The table holds calculated mean nearest-neighbour distance and formation energy. It covers 10 crystals that contain titanium. The calculations used LDA in SIESTA 5.4.2.

| crystal | mean nearest-neighbour distance (Å) | formation energy (eV/atom) |
|---|---|---|
| Ti3Al2Mo3C4 (P-3m1) | 2.20 | -0.62 |
| Zr3Ti3Al2Ni (Amm2) | 2.64 | -0.29 |
| ZrTiSn2S8 (P2/m) | 2.50 | -1.12 |
| SrHfTi2O6 (P4/mmm) | 2.04 | -3.27 |
| TiSn3Se4S4 (C2/m) | 2.54 | -0.62 |
| HfTiN2Cl2 (Pmm2) | 2.18 | -2.19 |
| TiSi2O6 (C222) | 1.63 | -3.17 |
| ZrTi2N3 (C2/c) | 2.11 | -2.37 |
| ZrTi2Pb3O9 (Cmmm) | 2.08 | -2.75 |
| HfTi2N3 (C2/c) | 2.12 | -2.40 |

In most cases a larger mean nearest-neighbour distance goes with a higher formation energy. This is a tendency, not a law. Compare ZrTiSn2S8 and Ti3Al2Mo3C4. The mean nearest-neighbour distance of ZrTiSn2S8 is larger: 2.50 Å against 2.20 Å. But its formation energy is lower: -1.12 eV/atom against -0.62 eV/atom. Crystals that contain oxygen: 3 entries, mean formation energy -3.06 eV/atom. All others: mean formation energy -1.37 eV/atom.

These calculations do not show whether all of these crystals can be made. Some exist only on paper.